The table lists the formation energy, maximum zone-centre phonon frequency without LO shift and minimum optical phonon frequency of 15 crystals that contain oxygen, calculated with MACE-MPA-0 in MACE 0.3.16.

```json
[
  {"crystal": "BaSrScSbO6", "structure": "R3", "formation energy (eV/atom)": -2.83, "max. phonon at Γ, no LO shift (cm⁻¹)": 727, "min. optical phonon at Γ (cm⁻¹)": -32.35},
  {"crystal": "Na2Nb2Se3O3", "structure": "R3", "formation energy (eV/atom)": -1.50, "max. phonon at Γ, no LO shift (cm⁻¹)": 532, "min. optical phonon at Γ (cm⁻¹)": -67.63},
  {"crystal": "SnSiO4", "structure": "I-4m2", "formation energy (eV/atom)": -2.11, "max. phonon at Γ, no LO shift (cm⁻¹)": 807, "min. optical phonon at Γ (cm⁻¹)": -80.61},
  {"crystal": "LuTiSO6", "structure": "P312", "formation energy (eV/atom)": -2.36, "max. phonon at Γ, no LO shift (cm⁻¹)": 674, "min. optical phonon at Γ (cm⁻¹)": 126.77},
  {"crystal": "CuO", "structure": "wurtzite", "formation energy (eV/atom)": -0.57, "max. phonon at Γ, no LO shift (cm⁻¹)": 429, "min. optical phonon at Γ (cm⁻¹)": 58.05},
  {"crystal": "Cu2SiGeO6", "structure": "R3", "formation energy (eV/atom)": -1.55, "max. phonon at Γ, no LO shift (cm⁻¹)": 661, "min. optical phonon at Γ (cm⁻¹)": 113.47},
  {"crystal": "Ti2SnPb3O9", "structure": "P4mm", "formation energy (eV/atom)": -2.16, "max. phonon at Γ, no LO shift (cm⁻¹)": 878, "min. optical phonon at Γ (cm⁻¹)": 25.99},
  {"crystal": "InCd2O", "structure": "Cmcm", "formation energy (eV/atom)": -0.47, "max. phonon at Γ, no LO shift (cm⁻¹)": 296, "min. optical phonon at Γ (cm⁻¹)": 10.56},
  {"crystal": "Li6AgBiO6", "structure": "R-3m", "formation energy (eV/atom)": -1.57, "max. phonon at Γ, no LO shift (cm⁻¹)": 579, "min. optical phonon at Γ (cm⁻¹)": -84.41},
  {"crystal": "SrHfO3", "structure": "cubic perovskite", "formation energy (eV/atom)": -3.52, "max. phonon at Γ, no LO shift (cm⁻¹)": 569, "min. optical phonon at Γ (cm⁻¹)": -33.09},
  {"crystal": "Mg2Cu3O5", "structure": "I-4m2", "formation energy (eV/atom)": -1.41, "max. phonon at Γ, no LO shift (cm⁻¹)": 507, "min. optical phonon at Γ (cm⁻¹)": 76.57},
  {"crystal": "ZnCd2O3", "structure": "Immm", "formation energy (eV/atom)": -1.21, "max. phonon at Γ, no LO shift (cm⁻¹)": 408, "min. optical phonon at Γ (cm⁻¹)": -87.73},
  {"crystal": "NbAg2OsO6", "structure": "R-3", "formation energy (eV/atom)": -1.35, "max. phonon at Γ, no LO shift (cm⁻¹)": 786, "min. optical phonon at Γ (cm⁻¹)": 65.37},
  {"crystal": "BaZr3O6", "structure": "P4/mmm", "formation energy (eV/atom)": -2.85, "max. phonon at Γ, no LO shift (cm⁻¹)": 734, "min. optical phonon at Γ (cm⁻¹)": -205.30},
  {"crystal": "LiCu3O2", "structure": "Pn-3m", "formation energy (eV/atom)": -0.46, "max. phonon at Γ, no LO shift (cm⁻¹)": 344, "min. optical phonon at Γ (cm⁻¹)": -156.71}
]
```

LiCu3O2 has the highest formation energy in the set, −0.46 eV/atom, while SrHfO3 has the lowest formation energy, −3.52 eV/atom. In general, the maximum zone-centre phonon frequency without LO shift is lower where the formation energy is higher. NbAg2OsO6 has a higher formation energy than SrHfO3, −1.35 eV/atom against −3.52 eV/atom. Its maximum zone-centre phonon frequency without LO shift is nevertheless higher, 786 cm⁻¹ against 569 cm⁻¹. Imaginary phonon frequencies appear as negative entries in the table. A negative entry therefore marks the structure as unstable in this form.